# Maximum shift of a host atom and outward shift of the neighbours of nitrogen vacancies

Using MACE-MPA-0 as implemented in MACE, the maximum shift of a host atom and outward shift of the neighbours of 9 nitrogen vacancies were calculated. The results are shown below.

```
crystal    crystal structure                                               defect  max. shift of a host atom (Å)  mean outward shift of neighbours (Å)
Zr2CN                   R-3m                          N vacancy, cell of 27 atoms                           0.08                                  0.08
HfNb3N4                P-6m2           N vacancy (next to 6 Nb), cell of 31 atoms                           0.07                                 −0.02
Zr5CN4                  R-3m            N vacancy (site 2 of 2), cell of 29 atoms                           0.07                                  0.06
Ge2SiN4                   Cc            N vacancy (site 2 of 4), cell of 27 atoms                           0.15                                 −0.05
ScAl2N3               P6_3mc  N vacancy (next to 1 Al and 3 Sc), cell of 47 atoms                           0.09                                 −0.02
WMoN                   I-4m2   N vacancy (next to 2 Mo and 4 W), cell of 29 atoms                           0.17                                 −0.06
Si2GeN4                   Pm            N vacancy (site 4 of 8), cell of 27 atoms                           0.30                                 −0.10
Zr2Hf3N5                R-3m            N vacancy (site 1 of 3), cell of 29 atoms                           0.05                                  0.04
Hf2Ti6CN7             I4/mmm            N vacancy (site 2 of 3), cell of 31 atoms                           0.05                                  0.02
```

The outward shift of the neighbours and the maximum shift of a host atom tend to move in opposite directions: a larger outward shift of the neighbours usually comes with a smaller maximum shift of a host atom. The N vacancy in Zr2CN goes against this trend. Its outward shift of the neighbours is larger than that of the N vacancy in Hf2Ti6CN7, 0.08 Å against 0.02 Å. Yet its maximum shift of a host atom is larger, 0.08 Å against 0.05 Å. Among the 3 crystals that contain zirconium, the outward shift of the neighbours averages 0.06 Å, while the others average −0.04 Å.